**Crystals of space group R-3m: Fermi velocity and density of states near the Fermi level**

For 13 crystals of space group R-3m, the Fermi velocity and density of states near the Fermi level were calculated with LDA in Quantum ESPRESSO 7.5 and are given below. Before these calculations, all structures were relaxed with r2SCAN. Unlike the other columns, the mean atomic mass does not come from the calculations but from the formula.

```
crystal  mean Fermi velocity (×10⁵ m/s)  mean atomic mass (u)  DOS within 0.2 eV of the Fermi level (states/eV per atom)
AgPt                              8.207                   151                                                       0.42
LiMoO2                            6.604                    34                                                       0.25
Zn2InN                            5.910                    65                                                       0.26
InCu2N                            5.663                    64                                                       0.50
Mg2InN                            5.438                    44                                                       0.28
TiMoN2                            5.222                    43                                                       0.56
InCd2N                            5.116                    88                                                       0.40
TiVN2                             4.672                    32                                                       0.55
Ca2N                              4.545                    31                                                       0.31
Mo2N                              4.024                    69                                                       0.58
Ti2N                              2.914                    37                                                       0.84
NiAuO2                            2.730                    72                                                       0.64
NiAgO2                            2.444                    50                                                       0.69
```

The Fermi velocity ranges from 2.444 ×10⁵ m/s for NiAgO2 to 8.207 ×10⁵ m/s for AgPt. Across the table, the density of states near the Fermi level largely falls as the Fermi velocity rises. Compare AgPt and Mg2InN: Fermi velocity 8.207 ×10⁵ m/s and 5.438 ×10⁵ m/s, density of states near the Fermi level 0.42 states/eV per atom and 0.28 states/eV per atom. Despite the higher Fermi velocity, AgPt has the higher density of states near the Fermi level.